The table below lists the lattice parameter a, band gap, formation energy and density of 8 crystals of space group P-3m1 that contain nitrogen. I calculate all values with r2SCAN+rVV10 in the unnamed plane-wave code.

\begin{tabular}{lrrrr}
\hline
crystal & a (Å) & band gap (eV) & formation energy (eV/atom) & density (g/cm³) \\
\hline
In2PN & 3.416 & 0.000 & 0.301 & 6.882 \\
Ga2PN & 3.099 & 0.000 & 0.276 & 5.934 \\
ScBN2 & 2.931 & 0.000 & -0.222 & 3.516 \\
Al2PN & 2.977 & 0.000 & -0.347 & 3.539 \\
YIn2N3 & 3.369 & 1.393 & -0.695 & 7.579 \\
YGa2N3 & 3.177 & 1.567 & -0.717 & 6.781 \\
YAl2N3 & 3.079 & 0.933 & -1.425 & 4.975 \\
YSc2N3 & 3.271 & 0.322 & -2.147 & 4.939 \\
\hline
\end{tabular}

Averaged over the crystals that contain yttrium, 4 in all, the band gap is 1.054 eV. For the rest it is 0.000 eV. The band gap and the formation energy mostly run against each other. A larger band gap usually comes with a lower formation energy. Compare YIn2N3 with YSc2N3. The band gap is 1.393 eV for YIn2N3 and 0.322 eV for YSc2N3. The formation energy is -0.695 eV/atom and -2.147 eV/atom. So YIn2N3 has the larger band gap and yet the higher formation energy.